Crystals of three elements: net spin moment per atom, formation energy and density of states near the Fermi level

The following table holds 13 crystals of three elements. For each of them the net spin moment per atom, formation energy and density of states near the Fermi level were calculated with PBEsol, and the program used was GPAW.

```
crystal            net moment per atom (μB)  formation energy (eV/atom)  DOS within 0.2 eV of the Fermi level (states/eV per atom)
Fe2Co3Ni3 (Fmmm)                        1.5                     −0.0394                                                      0.839
GaFe2Ir (Heusler)                       1.3                      0.0045                                                      1.127
Mn6GePb (P-6m2)                         1.2                      0.2268                                                      1.078
FeNi2Pt (Imma)                          1.2                     −0.1147                                                      0.825
Co3Ni3Pt2 (P4mm)                        1.0                     −0.0610                                                      1.138
MnNi2Sn (Heusler)                       1.0                     −0.1669                                                      0.653
BaMnCu2 (P4/mmm)                        1.0                      0.3577                                                      0.664
VCo4Ru5 (P4/mmm)                        0.7                      0.2092                                                      1.361
ScVAs2 (R-3m)                           0.4                     −0.8023                                                      0.969
Ti2Se2O (P-6m2)                         0.2                     −1.6744                                                      0.981
CoPdGe (P4/nmm)                         0.2                     −0.3502                                                      0.975
Zn2CuO3 (I-4m2)                         0.1                     −1.0640                                                      0.484
Co3Sn2Se2 (R-3m)                        0.1                     −0.2714                                                      0.548
```

Crystals with a higher formation energy mostly have a larger net spin moment per atom as well. BaMnCu2 and Fe2Co3Ni3 go against the tendency. Although the formation energy of BaMnCu2 is higher (0.3577 eV/atom versus −0.0394 eV/atom), its net spin moment per atom is smaller than that of Fe2Co3Ni3 (1.0 μB versus 1.5 μB). VCo4Ru5 and FeNi2Pt also go against the tendency. Although VCo4Ru5 has the higher formation energy (0.2092 eV/atom compared with −0.1147 eV/atom), its net spin moment per atom (0.7 μB) is smaller than that of FeNi2Pt (1.2 μB). Of the crystals in the table, 3 contain iron. Their mean net spin moment per atom is 1.3 μB, while that of the others is 0.6 μB.